Calculated volume per atom and density of crystals of space group P1 that contain carbon

Listed here are 11 crystals of space group P1 that contain carbon together with their volume per atom and density, which were computed with PBE using VASP. The mean atomic mass is fixed by the formula of each crystal and is therefore not a calculated quantity.

```
crystal,mean atomic mass (u),volume per atom (Å³),density (g/cm³)
C3N,12.51,7.57,2.7
Si5Pb11C4,123.38,25.77,8.0
SiPb2C13,37.41,11.36,5.5
Ti4C3,32.50,11.43,4.7
Nb3WC4,63.83,11.05,9.6
Si4Sn15C,95.25,30.35,5.2
Si5C19,15.36,7.72,3.3
MgSi6C6,20.38,15.78,2.1
Si13C3,25.07,16.35,2.5
Ge9Sn5C6,65.96,18.63,5.9
TiTaAlWC4,60.96,10.38,9.8
```

The density is highest for TiTaAlWC4, at 9.8 g/cm³, and lowest for MgSi6C6, at 2.1 g/cm³. The density and the mean atomic mass tend to rise together: where the density is higher, the mean atomic mass is mostly higher too.

TiTaAlWC4 and Si4Sn15C go against this: TiTaAlWC4 has the higher density of the two (9.8 g/cm³ against 5.2 g/cm³), yet its mean atomic mass is lower (60.96 u against 95.25 u). The atoms of Si4Sn15C take up more room than those of TiTaAlWC4, 30.35 Å³ per atom compared with 10.38 Å³, and this is why Si4Sn15C is the less dense crystal although its atoms are heavier. Density is simply mean atomic mass divided by volume per atom. A further exception concerns C3N and MgSi6C6: C3N has the higher density of the two, 2.7 g/cm³ against 2.1 g/cm³, yet its mean atomic mass is lower than that of MgSi6C6, with 12.51 u compared with 20.38 u. With a volume per atom of 15.78 Å³, against 7.57 Å³ for C3N, MgSi6C6 ends up less dense even though its atoms are heavier. Density equals mean atomic mass divided by volume per atom, and here the volume wins.